Using PBEsol in VASP 6.6.1, the effective electron mass and band gap were calculated for 7 crystals of space group C2/m, and the results are tabulated below.

```
crystal	electron mass (mₑ)	band gap (eV)
Mg3HgF8	0.65	3.26
Ca2Ge3O8	0.38	3.15
LaTaGe2O6	0.54	1.90
Mg2ZnHg3O6	0.43	1.45
MgZn4O5	0.21	1.32
Cs4NiPdSb4	0.33	0.50
Mg3SbAs	0.24	0.39
```

Values of effective electron mass range from 0.21 mₑ for MgZn4O5 to 0.65 mₑ for Mg3HgF8. The effective electron mass and the band gap broadly move together: crystals with a larger effective electron mass generally have a larger band gap. LaTaGe2O6 and Ca2Ge3O8 run against this: LaTaGe2O6 has the larger effective electron mass (0.54 mₑ against 0.38 mₑ), yet its band gap is smaller, 1.90 eV against 3.15 eV.